Calculated volume per atom and density across crystals that contain selenium

Using the unnamed code with BLYP, we calculated the volume per atom and density of 9 crystals that contain selenium, and the results are collected in the table. The mean atomic mass needs no calculation beyond the formula itself.

```
crystal             mean atomic mass (u)  volume per atom (Å³)  density (g/cm³)
BeSe (zinc blende)                  44.0                 18.01            4.056
HgSe (zinc blende)                 139.8                 33.03            7.027
ZnSe (zinc blende)                  72.2                 24.95            4.804
PbSe (rock salt)                   143.1                 32.11            7.400
SnSe (rock salt)                    98.8                 30.05            5.462
MnSe (rock salt)                    67.0                 21.00            5.294
LaSe (rock salt)                   108.9                 30.18            5.994
GeSe (rock salt)                    75.8                 24.74            5.088
CdSe (zinc blende)                  95.7                 31.53            5.040
```

HgSe has the largest volume per atom in the table, at 33.03 Å³, and BeSe the smallest, at 18.01 Å³. Across the table, volume per atom mostly increases along with mean atomic mass, so a higher mean atomic mass tends to mean a larger volume per atom. For PbSe (mean atomic mass 143.1 u, volume per atom 32.11 Å³) and HgSe (mean atomic mass 139.8 u, volume per atom 33.03 Å³), the tendency fails: the higher mean atomic mass belongs to PbSe, yet its volume per atom is smaller. Along the series GeSe 24.74 Å³, SnSe 30.05 Å³, PbSe 32.11 Å³, only one element changes, moving down its group, and the volume per atom rises at each step.